### Crystals of space group I-4m2: formation energy, minimum optical phonon frequency and shear modulus

Each row of the table is one of 11 crystals of space group I-4m2. The columns give the formation energy, minimum optical phonon frequency and shear modulus. These are results of r2SCAN calculations in the unnamed plane-wave code.

```
crystal    formation energy (eV/atom)  min. optical phonon at Γ (cm⁻¹)  shear modulus (GPa)
Cd2HgSe2S                       −0.60                               23                15.16
MgCd2Se2S                       −1.01                               50                16.56
SrNiWAs2                        −0.50                               82                24.64
CaCoNiSn2                       −0.26                               57                24.81
ZrHfO4                          −3.73                              131                45.58
HfPdRuSi2                       −0.73                               92                90.61
TiSi2C3                         −0.23                              225                96.10
Y2ScInN4                        −1.46                               55               109.26
VWC                             −0.22                              118               123.92
HfTi2TaN4                       −1.70                              136               180.27
HfTaNb2C4                       −0.83                              143               222.39
```

No crystal in the table has a shear modulus above that of HfTaNb2C4, which is 222.39 GPa. No crystal has one below that of Cd2HgSe2S, which is 15.16 GPa. Crystals with a higher minimum optical phonon frequency mostly have a higher shear modulus as well. The tendency does not hold for ZrHfO4 and Y2ScInN4. The minimum optical phonon frequency of ZrHfO4 is 131 cm⁻¹, that of Y2ScInN4 is 55 cm⁻¹. The shear modulus of ZrHfO4 is 45.58 GPa, that of Y2ScInN4 is 109.26 GPa, so it is lower for ZrHfO4. TiSi2C3 and VWC also depart from the tendency: TiSi2C3 has the higher minimum optical phonon frequency (225 cm⁻¹ against 118 cm⁻¹), yet its shear modulus is lower (96.10 GPa against 123.92 GPa). 3 crystals in the table contain carbon. Their mean shear modulus is 147.47 GPa. The mean for the others is 63.36 GPa.